Data on crystals that contain aluminium: volume per atom and density

Calculations with PET-OMAD-S in UPET gave the volume per atom and density listed here for 15 crystals that contain aluminium. No calculation is needed for the mean atomic mass, which follows from the formula.

```
crystal       structure  volume per atom (Å³)  density (g/cm³)  mean atomic mass (u)
AlB2P3             P3m1                 14.18              2.8                  23.6
Al3B5C             Amm2                  8.43              3.2                  16.3
YAl3N4               Cm                 12.19              3.8                  28.2
AlGa3InP5           R3m                 21.20              4.0                  50.6
Al2GaIn3P6         P3m1                 22.81              4.0                  54.5
Sc3Al2N5           Immm                 10.06              4.3                  25.9
Al3InBAs5           R3m                 22.06              4.4                  58.1
Al3Ga3Sb2As4       P3m1                 24.76              4.7                  69.4
YAl3N4             Pmmm                 10.00              4.7                  28.2
AlGaTlP3           Imm2                 22.35              4.9                  65.7
Ga3AlAs4           Pmm2                 22.78              4.9                  67.0
AlGa3InSb5          R3m                 29.83              5.3                  96.0
NbAlC2            P-6m2                 10.70              5.6                  36.0
AlInO3         P6_3/mmc                 10.94              5.8                  38.0
Zr4AlN3        P6_3/mmc                 13.93              6.5                  54.2
```

Where the volume per atom is larger, the mean atomic mass is mostly higher too. AlB2P3 and NbAlC2 go against this tendency. The volume per atom of AlB2P3 is larger (14.18 Å³ against 10.70 Å³), yet its mean atomic mass is lower: 23.6 u against 36.0 u. Splitting the table gives a mean volume per atom of 23.95 Å³ for the 6 crystals that contain gallium and 12.50 Å³ for all others. Of all entries, AlGa3InSb5 has the largest volume per atom (29.83 Å³) and Al3B5C the smallest (8.43 Å³).